This table covers 13 crystals of space group C2/m that contain sulfur. Their volume per atom and band gap were calculated with r2SCAN using GPAW. Being fixed by the formula, the mean atomic mass is listed for reference and was not calculated.

| crystal | mean atomic mass (u) | volume per atom (Å³) | band gap (eV) |
|---|---|---|---|
| Li2YScS4 | 34.50 | 19.25 | 2.11 |
| AlGaS3 | 38.58 | 19.06 | 2.07 |
| Li2ScAsS4 | 32.75 | 17.99 | 1.84 |
| TiZnTl2S4 | 81.28 | 21.77 | 0.58 |
| Cd3SeS2 | 80.05 | 21.12 | 0.34 |
| Ti5S8 | 38.14 | 18.14 | 0.00 |
| Ti4FeS8 | 38.75 | 17.03 | 0.00 |
| LiZr2S4 | 45.38 | 20.58 | 0.00 |
| Ge3SnS4 | 58.10 | 21.01 | 0.00 |
| S | 32.06 | 19.39 | 0.00 |
| HfTiMo2S8 | 56.23 | 19.53 | 0.00 |
| Sn4TeSeS2 | 93.19 | 26.91 | 0.00 |
| Sn6Te2Se3S | 103.04 | 28.35 | 0.00 |

A higher mean atomic mass goes, on the whole, with a larger volume per atom. Ti4FeS8 runs against this tendency: its mean atomic mass of 38.75 u is higher than that of S (32.06 u), yet its volume per atom, 17.03 Å³, is smaller than the 19.39 Å³ of S. Between Ti4FeS8, at 17.03 Å³, and Sn6Te2Se3S, at 28.35 Å³, lie all other volumes per atom of the table. Averaged over the 3 crystals that contain selenium, the volume per atom is 25.46 Å³, against 19.38 Å³ for the rest.